Computed values for crystals that contain titanium: mean nearest-neighbour distance, shear modulus and transverse speed of sound

This table gives 9 crystals that contain titanium and their mean nearest-neighbour distance, shear modulus and transverse speed of sound. All values come from MACE-MPA-0 calculations run in MACE.

\begin{tabular}{lrrrr}
\hline
crystal & structure & mean nearest-neighbour distance (Å) & shear modulus (GPa) & transverse speed of sound (km/s) \\
\hline
Ti2TaSi6 & C222 & 2.5489 & 132 & 4.8 \\
Ti2SiGe & Pmn2\_1 & 2.5068 & 77 & 3.8 \\
Ti3NbN4 & Cmmm & 2.1204 & 142 & 4.8 \\
Ti2NbN3 & C2/m & 2.1169 & 137 & 4.6 \\
HfTi5N6 & C2/m & 2.1140 & 150 & 4.6 \\
HfTiSn2O8 & P-1 & 2.0211 & 91 & 3.7 \\
TiVO4 & P2\_12\_12\_1 & 1.8570 & 68 & 4.1 \\
TiGe3N4O2 & P1 & 1.8120 & 38 & 3.1 \\
TiSiGeSnO8 & P1 & 1.7308 & 13 & 2.2 \\
\hline
\end{tabular}

Ti2TaSi6 has the largest mean nearest-neighbour distance in the table (2.5489 Å). The smallest belongs to TiSiGeSnO8 (1.7308 Å). Most crystals with a larger mean nearest-neighbour distance also show a higher transverse speed of sound. Ti2SiGe goes against this tendency when set beside HfTi5N6. Its mean nearest-neighbour distance is larger (2.5068 Å against 2.1140 Å). Its transverse speed of sound is lower (3.8 km/s against 4.6 km/s).